Calculated formation energy and maximum atomic spin moment of crystals that contain yttrium

The table below lists the formation energy and maximum atomic spin moment of 10 crystals that contain yttrium, all calculated with PBE in VASP 6.6.1.

| crystal | formation energy (eV/atom) | max. spin moment of an atom (μB) |
|---|---|---|
| GdY2Fe9 (R3m) | −0.039 | 6.6 |
| Y11Fe3Os (Fm-3m) | 0.045 | 2.0 |
| YMn8Fe4 (I4/mmm) | 0.010 | 2.0 |
| Y10MnCd3 (P6_3/mmc) | −0.150 | 1.2 |
| Y3Ga2Co6 (Im-3m) | −0.320 | 0.9 |
| YAl4Ni (Cmcm) | −0.557 | 0.0 |
| YAl4Co4Sn4 (I4/mmm) | −0.282 | 0.0 |
| Y6Ni12Au4Pt (Im-3m) | −0.488 | 0.0 |
| YVCo3C (P6/mmm) | −0.185 | 0.0 |
| Y3Ni2Si3 (Cmcm) | −0.839 | 0.0 |

The formation energy and the maximum atomic spin moment tend to rise together: where the formation energy is higher, the maximum atomic spin moment is mostly larger too. The tendency does not hold for every pair. YVCo3C has the higher formation energy (−0.185 eV/atom against −0.320 eV/atom for Y3Ga2Co6), yet its maximum atomic spin moment of 0.0 μB is smaller than that of Y3Ga2Co6, at 0.9 μB. A mean formation energy of −0.628 eV/atom is found for the 3 crystals that contain nickel, against −0.132 eV/atom for all other entries. The formation energy is highest for Y11Fe3Os, at 0.045 eV/atom, and lowest for Y3Ni2Si3, at −0.839 eV/atom.